### Calculated change in volume per atom, distance to the site's neighbours and gap between filled and empty levels: point defects in crystals that contain oxygen

The table lists change in volume per atom, distance to the site's neighbours and gap between filled and empty levels for 9 point defects in crystals that contain oxygen. All values were calculated with r2SCAN+SOC in the unnamed code.

```
crystal  crystal structure                      defect  change in volume (%)  mean distance to neighbours (Å)  gap between filled and empty levels (eV)
SiO2                P3_221  Se-doped, cell of 27 atoms                  7.90                             2.24                                     4.739
Ba3SiO5             I4/mcm  Se-doped, cell of 36 atoms                  5.68                             2.23                                     3.972
AlGa3O6                 R3  In-doped, cell of 40 atoms                  2.97                             2.12                                     3.766
ZnGeO3                 R3c  Si-doped, cell of 40 atoms                 -1.42                             1.83                                     2.627
BaIn2O4             P2_1/m  Tl-doped, cell of 28 atoms                  1.06                             2.30                                     2.362
Ta2O5                 Pmmn                     12.5% V                 -1.69                             1.92                                     1.890
LuVO4               I4_1/a                    6.25% Se                  6.64                             2.25                                     1.320
GaCuO2              Pna2_1                      25% Al                 -1.65                             1.77                                     0.393
Al2O3                 R-3c                    16.7% Br                 32.83                             2.69                                     0.000
```

- The table shows a tendency. As the change in volume per atom grows, the distance to the site's neighbours mostly grows as well.
- Compare Se-doped SiO2 with Tl-doped BaIn2O4. The change in volume per atom of Se-doped SiO2 is larger: 7.90 % against 1.06 %. The distance to the site's neighbours of Se-doped SiO2 is smaller: 2.24 Å against 2.30 Å.
- The change in volume per atom is largest for Al2O3 with 16.7% Br (32.83 %). It is smallest for Ta2O5 with 12.5% V (-1.69 %).